Calculations with r2SCAN+D3(BJ), run in GPAW, supplied the minimum direct gaps of the 10 crystals of space group Pm collected in the table below. Before these calculations, the crystal structures had been relaxed with a different method, PBE+D3(BJ). Unlike the other columns, the mean atomic mass needs no calculation of this kind, since it comes straight from the formula. The calculations leave aside whether these crystals can all be synthesised, and indeed some of them are known only on paper.

| crystal | mean atomic mass (u) | minimum direct gap (eV) |
|---|---|---|
| In8Te3Se3S2 | 100 | 0.629 |
| GaIn3Se4 | 91 | 0.704 |
| GaInS2 | 62 | 1.418 |
| In4Se3S | 91 | 0.784 |
| GaInTe2 | 110 | 0.534 |
| Bi3SbTe6 | 151 | 0.449 |
| Ga4Se3S | 68 | 1.427 |
| Ga2In6Se5S3 | 82 | 0.962 |
| Ga8Te3Se3S2 | 78 | 0.886 |
| GaInSe2 | 86 | 0.855 |

There is a general trend linking the two properties. Crystals whose minimum direct gap is larger mostly have a mean atomic mass that is lower. The trend does not always hold. Ga4Se3S has a larger minimum direct gap than GaInS2 (1.427 eV against 1.418 eV), yet its mean atomic mass is higher: 68 u compared with 62 u.

Replacing a single element with the next one down its group of the periodic table lowers the minimum direct gap at every step: GaInS2 1.418 eV, GaInSe2 0.855 eV, GaInTe2 0.534 eV. The 4 crystals in the table that contain tellurium have a mean minimum direct gap of 0.625 eV, compared with 1.025 eV for the rest. The largest minimum direct gap in the table belongs to Ga4Se3S, at 1.427 eV, while Bi3SbTe6 sits at the other end with 0.449 eV.